### Crystals that contain barium: volume per atom and elastic constant C44 from calculation

Listed here are 12 crystals that contain barium together with their volume per atom and elastic constant C44, which were obtained from PET-MAD-S 1.6 calculations in UPET 0.3.1.

\begin{tabular}{lrr}
\hline
crystal & volume per atom (Å³) & C44 (GPa) \\
\hline
Ba3TiSn2O9 (P-3m1) & 13.65 & 105 \\
BaZrO3 (cubic perovskite) & 14.84 & 87 \\
Ba2VInO6 (P4/mmm) & 13.60 & 85 \\
Ba2CaMoO6 (Fm-3m) & 14.73 & 53 \\
BaPt2 (cubic Laves) & 21.27 & 50 \\
BaIn2P2 (P6\_3/mmc) & 28.09 & 31 \\
Ba2CaF6 (P-3m1) & 17.69 & 30 \\
BaRh2Sb2 (I4/mmm) & 25.23 & 23 \\
BaAgBi (P6\_3/mmc) & 33.36 & 22 \\
Ba3TiMoO8 (R3m) & 16.85 & 20 \\
Ba2SbI (P4/mmm) & 44.13 & 8 \\
BaLi4La (F-43m) & 30.09 & 5 \\
\hline
\end{tabular}

Of all entries, Ba2VInO6 has the smallest volume per atom at 13.60 Å³, whereas Ba2SbI reaches 44.13 Å³, the largest volume per atom listed. Crystals with a larger volume per atom tend to have a lower elastic constant C44. An exception is BaIn2P2: its volume per atom (28.09 Å³) is larger than that of Ba3TiMoO8 (16.85 Å³), yet its elastic constant C44, 31 GPa, is higher than that of Ba3TiMoO8 (20 GPa). A mean volume per atom of 14.73 Å³ is found for the 5 entries that contain oxygen, while the remaining entries give 28.55 Å³.